# Surface energy, work function and density of states near the Fermi level of films that contain niobium, a worked exercise

The table below lists the surface energy, work function and density of states near the Fermi level of 10 films that contain niobium, all calculated with PBE in VASP 6.6.1.

| crystal | crystal structure | film | surface energy (J/m²) | work function (eV) | DOS within 0.2 eV of the Fermi level (states/eV per atom) |
|---|---|---|---|---|---|
| NbAl2Ru3(10-10) | P-3m1 | 3.8 Å | 2.591 | 4.5 | 1.179 |
| Nb3Te4(0001) | P6_3/m | 3.7 Å | 0.428 | 4.3 | 0.675 |
| Zr2Ti2NbN5(100) | C2/m | 18.2 Å | 2.455 | 4.1 | 0.417 |
| TaNb2C3(10-10) | P-3m1 | 8.2 Å | 3.083 | 4.1 | 0.374 |
| NbN(11-20) | WC type | 10.3 Å | 2.847 | 4.1 | 0.477 |
| HfNbN2(010) | C2/m | 7.7 Å | 2.414 | 4.0 | 0.607 |
| NbMoN2(11-20) | P3m1 | 7.3 Å | 2.467 | 3.9 | 0.623 |
| Ta2NbV2C5(010) | Immm | 8.8 Å | 1.329 | 3.8 | 0.482 |
| Nb2WMo2(101) | I4/mmm | 12.6 Å | 3.085 | 3.5 | 0.806 |
| NbMnN(110) | I4_1md | 6.0 Å | 1.923 | 3.5 | 0.703 |

Knowing the density of states near the Fermi level of a crystal in this table tells us little about its work function. At one end of the range of densities of states near the Fermi level stands NbAl2Ru3(10-10), with 1.179 states/eV per atom. At the other end is TaNb2C3(10-10), with 0.374 states/eV per atom.